The table below collects the work function and mean nearest-neighbour distance of 14 films that contain zirconium, all of them calculated with PBE in Quantum ESPRESSO.

\begin{tabular}{lrrrr}
\hline
crystal & crystal structure & film & work function (eV) & mean nearest-neighbour distance (Å) \\
\hline
Zr2HfCN2(110) & I4mm & 4.6 Å & 2.58 & 2.211 \\
Zr2HfN3(001) & Immm & 9.7 Å & 2.81 & 2.208 \\
Zr2TiC3(001) & Immm & 9.7 Å & 3.04 & 2.183 \\
Zr4CoAu(100) & I422 & 13.3 Å & 3.19 & 2.689 \\
ZrC(110) & rock salt & 8.3 Å & 3.51 & 2.270 \\
ZrNi(010) & – & 10 Å, Zr at the surface & 3.60 & 2.639 \\
ZrTiSi2(100) & Pmn2\_1 & 7.5 Å & 3.72 & 2.505 \\
Zr2Ag(001) & I4/mmm & 6.1 Å & 3.72 & 2.981 \\
ZrCS(010) & C2/m & 5.4 Å & 3.77 & 1.943 \\
ZrAl2(10-10) & P6\_3/mmc & 4.6 Å & 3.82 & 2.728 \\
ScZr3Si4(100) & Imm2 & 7.6 Å & 3.95 & 2.572 \\
Zr3Ti2C5(010) & C2/m & 9.2 Å & 4.01 & 2.214 \\
Zr3Al(111) & Cu3Au type & 7.6 Å & 4.01 & 3.023 \\
ZrSnO4(001) & I4\_1/amd & 5.2 Å & 6.15 & 2.041 \\
\hline
\end{tabular}

As far as this set of crystals is concerned, the work function gives no clear indication of the mean nearest-neighbour distance. Although the work function of ZrTiSi2(100) (3.72 eV) is close to that of ZrCS(010) (3.77 eV), the two are clearly apart in mean nearest-neighbour distance, with 2.505 Å against 1.943 Å. The mean nearest-neighbour distances range from 1.943 Å for ZrCS(010) up to 3.023 Å for Zr3Al(111).